**Data for silicon-doped crystals: distance to the site's neighbours, substitution energy and change in volume per atom**

This table contains calculated distance to the site's neighbours, substitution energy and change in volume per atom for 14 silicon-doped crystals. Method: MACE-MPA-0. Code: MACE.

```
crystal       crystal structure                                                               defect  mean distance to neighbours (Å)  substitution energy (eV)  change in volume (%)
GaAlN2                   Pmc2_1                                           Si-doped, cell of 32 atoms                             1.79                    -1.163                 -1.08
Sc5InN6                   P-3m1                                           Si-doped, cell of 48 atoms                             2.05                    -1.117                 -2.22
Ti4SN4O                      Cm                                           Si-doped, cell of 30 atoms                             2.24                     0.842                -10.88
Al2Mo3C                  P4_132                                           Si-doped, cell of 24 atoms                             2.39                     0.983                  3.70
InP                   rock salt                                           Si-doped, cell of 32 atoms                             2.47                     0.002                 -1.55
AlGa5P3N3                  P3m1                                           Si-doped, cell of 36 atoms                             2.47                     2.114                  5.31
Sc4AlInN6                    C2                                           Si-doped, cell of 48 atoms                             2.47                     5.581                  3.59
GaInAs2                     R3m                                           Si-doped, cell of 28 atoms                             2.48                     1.106                 -0.60
AlGaIn4As2P4               C222                                           Si-doped, cell of 24 atoms                             2.56                     1.249                 -0.53
YAlInN3                    P3m1                                           Si-doped, cell of 24 atoms                             2.62                     3.653                  9.45
LaAl3Ag                    I4mm                                           Si-doped, cell of 45 atoms                             2.62                    -0.212                 -0.52
Li3P                   P6_3/mmc                                           Si-doped, cell of 24 atoms                             2.69                     2.359                  2.61
NaSnP                    Cmc2_1  Si-doped, +1% biaxial strain in the (10-10) plane, cell of 24 atoms                             2.83                     1.220                  0.75
AlAg                         Pm                                           Si-doped, cell of 32 atoms                             2.86                     0.581                 -0.28
```

Si-doped YAlInN3 has the largest change in volume per atom in the table, 9.45 %. The smallest is that of Si-doped Ti4SN4O, -10.88 %. The table shows a broad positive relation between substitution energy and change in volume per atom: a higher substitution energy usually accompanies a larger change in volume per atom. The trend does not hold for Si-doped Ti4SN4O relative to Si-doped GaAlN2: substitution energy 0.842 eV against -1.163 eV, change in volume per atom -10.88 % against -1.08 %. The crystal with the higher substitution energy thus has the smaller change in volume per atom. Within the table, the 8 crystals that contain aluminium show a mean change in volume per atom of 2.46 %, compared with -1.98 % for those that do not. Energies are for neutral defects. Atoms removed or added are exchanged with the pure elements.